## Degree of spin polarisation near the Fermi level and Fermi velocity for a set of crystals that contain zinc

This table holds calculated degree of spin polarisation near the Fermi level and Fermi velocity for 12 crystals that contain zinc. The calculations used r2SCAN and were run in VASP 6.6.1. Structures were taken from an earlier relaxation with PBEsol.

```
crystal    structure  degree of spin polarisation (%)  mean Fermi velocity (×10⁵ m/s)
ZnFeO2         P-6m2                             96.1                           1.665
ZnCuO2         P-4m2                             91.1                           2.341
ZnNiAuRh       F-43m                             75.3                           2.254
TbZn2In      Heusler                             56.8                           3.288
Mn3Zn         I4/mmm                             52.0                           3.576
ZnCr2Ni       P4/mmm                             50.6                           2.629
Mn2ZnNi       P4/mmm                             41.8                           4.792
Zn2CrFe       P4/mmm                             41.7                           4.398
ZnFe2Ni       P4/mmm                             40.9                           5.189
MnZn3     Cu3Au type                             40.1                           6.673
TbZn2Ga      Heusler                             38.8                           4.213
MnZnTe2         R-3m                             14.5                           5.328
```

Of all crystals listed, ZnFeO2 has the highest degree of spin polarisation near the Fermi level (96.1 %) and MnZnTe2 the lowest (14.5 %). In most cases, the crystal with the higher degree of spin polarisation near the Fermi level has the lower Fermi velocity. The tendency does not hold for Mn2ZnNi and TbZn2Ga. Here Mn2ZnNi has the higher degree of spin polarisation near the Fermi level, 41.8 % against 38.8 %, but a higher Fermi velocity, 4.792 ×10⁵ m/s against 4.213 ×10⁵ m/s. Mean degree of spin polarisation near the Fermi level: 37.1 % for the 4 crystals that contain manganese, 61.4 % for the rest.